### Point defects in crystals that contain oxygen, calculated maximum atomic spin moment and maximum gap near the Fermi level

Calculated values of maximum atomic spin moment and maximum gap near the Fermi level for 9 point defects in crystals that contain oxygen follow. Method: r2SCAN. Program: VASP 6.6.1.

```json
[
  {"crystal": "LiIO3", "crystal structure": "P6_3", "defect": "I vacancy, cell of 29 atoms", "max. spin moment of an atom (μB)": 0.088, "max. gap near the Fermi level (eV)": 1.9},
  {"crystal": "Na3VO4", "crystal structure": "I-42m", "defect": "Zr-doped, cell of 32 atoms", "max. spin moment of an atom (μB)": 0.192, "max. gap near the Fermi level (eV)": 4.2},
  {"crystal": "Mg7ZnO8", "crystal structure": "Cmmm", "defect": "Mg vacancy (site 3 of 4), cell of 63 atoms", "max. spin moment of an atom (μB)": 0.211, "max. gap near the Fermi level (eV)": 4.3},
  {"crystal": "CuPbAsO4", "crystal structure": "P-1", "defect": "Cu-on-Pb antisite, cell of 28 atoms", "max. spin moment of an atom (μB)": 0.495, "max. gap near the Fermi level (eV)": 2.1},
  {"crystal": "Ga2O3", "crystal structure": "R-3c", "defect": "8.33% As", "max. spin moment of an atom (μB)": 0.365, "max. gap near the Fermi level (eV)": 0.6},
  {"crystal": "HfO2", "crystal structure": "Pca2_1", "defect": "Mg-doped, cell of 24 atoms", "max. spin moment of an atom (μB)": 0.585, "max. gap near the Fermi level (eV)": 4.2},
  {"crystal": "Li2NiO2", "crystal structure": "Immm", "defect": "Li vacancy, cell of 44 atoms", "max. spin moment of an atom (μB)": 0.106, "max. gap near the Fermi level (eV)": 1.0},
  {"crystal": "Na2NiO2", "crystal structure": "Immm", "defect": "Ga-doped, cell of 35 atoms", "max. spin moment of an atom (μB)": 0.504, "max. gap near the Fermi level (eV)": 0.6},
  {"crystal": "BaSrTi2O6", "crystal structure": "P4mm", "defect": "4.17% N", "max. spin moment of an atom (μB)": 0.467, "max. gap near the Fermi level (eV)": 1.6}
]
```

No clear link between maximum atomic spin moment and maximum gap near the Fermi level appears here. The Cu-on-Pb antisite in CuPbAsO4 and Ga-doped Na2NiO2 are close in maximum atomic spin moment, at 0.495 μB and 0.504 μB, yet far apart in maximum gap near the Fermi level, at 2.1 eV and 0.6 eV.